Crystals with the Heusler structure: formation energy, mean nearest-neighbour distance and density

Here we collect the formation energy, mean nearest-neighbour distance and density of 8 crystals with the Heusler structure. The values come from calculations with LDA, run in GPAW. The mean atomic mass comes from the chemical formula, not from the calculations.

| crystal | formation energy (eV/atom) | mean atomic mass (u) | mean nearest-neighbour distance (Å) | density (g/cm³) |
|---|---|---|---|---|
| Y2TlAg | -0.4642 | 123 | 3.1351 | 8.6 |
| HfInAu2 | -0.4877 | 172 | 2.8737 | 15.6 |
| Li2AuBi | -0.4735 | 105 | 2.8037 | 10.3 |
| InAuPd2 | -0.4198 | 131 | 2.7458 | 13.7 |
| Ru2SiAs | -0.2573 | 76 | 2.5678 | 9.7 |
| LiCu2Ge | -0.2112 | 52 | 2.4880 | 7.2 |
| MnGa2Ni | -0.1796 | 63 | 2.4711 | 9.0 |
| BeGaCo2 | -0.3480 | 49 | 2.3427 | 8.2 |

Of all crystals here, Y2TlAg has the largest mean nearest-neighbour distance, with 3.1351 Å. At the other end is BeGaCo2, with 2.3427 Å. The mean nearest-neighbour distance and the mean atomic mass tend to rise together. A larger mean nearest-neighbour distance usually goes with a higher mean atomic mass. An exception is Y2TlAg. Its mean nearest-neighbour distance of 3.1351 Å is larger than the 2.8737 Å of HfInAu2. Its mean atomic mass of 123 u is lower than the 172 u of HfInAu2.